Here we collect calculated density of states near the Fermi level and mean nearest-neighbour distance for 12 films that contain niobium. The calculations used PBE and were run in Quantum ESPRESSO 7.5.

| crystal | crystal structure | film | DOS within 0.2 eV of the Fermi level (states/eV per atom) | mean nearest-neighbour distance (Å) |
|---|---|---|---|---|
| NbC(110) | zinc blende | 8.6 Å | 0.402 | 2.0435 |
| NbN(11-20) | WC type | 11.8 Å | 0.426 | 2.1776 |
| HfNbCN(110) | P4/mmm | 6.7 Å | 0.442 | 2.1916 |
| NbReSi4(100) | C2/m | 11.9 Å | 0.480 | 2.5290 |
| Zr2Ti2NbN5(100) | C2/m | 9.1 Å | 0.559 | 2.0781 |
| TaNbCN(010) | Cm | 9.0 Å | 0.571 | 2.1483 |
| YNbSi4(010) | Amm2 | 7.3 Å | 0.587 | 2.5505 |
| Nb3CN2(11-20) | P-6m2 | 6.0 Å | 0.612 | 2.1109 |
| Nb2CO(11-20) | P-6m2 | 7.5 Å | 0.641 | 2.1643 |
| HfNb3N4(100) | Imm2 | 4.5 Å | 0.683 | 2.0440 |
| TiNbB2(100) | Pmn2_1 | 4.6 Å | 0.762 | 2.0407 |
| NbV(010) | Cmmm | 18.6 Å | 1.499 | 2.6593 |

Sorting the table by mean nearest-neighbour distance does not bring the density of states near the Fermi level into any recognizable order. Of all the crystals listed, NbV(010) has the highest density of states near the Fermi level, at 1.499 states/eV per atom. The lowest value belongs to NbC(110), at 0.402 states/eV per atom.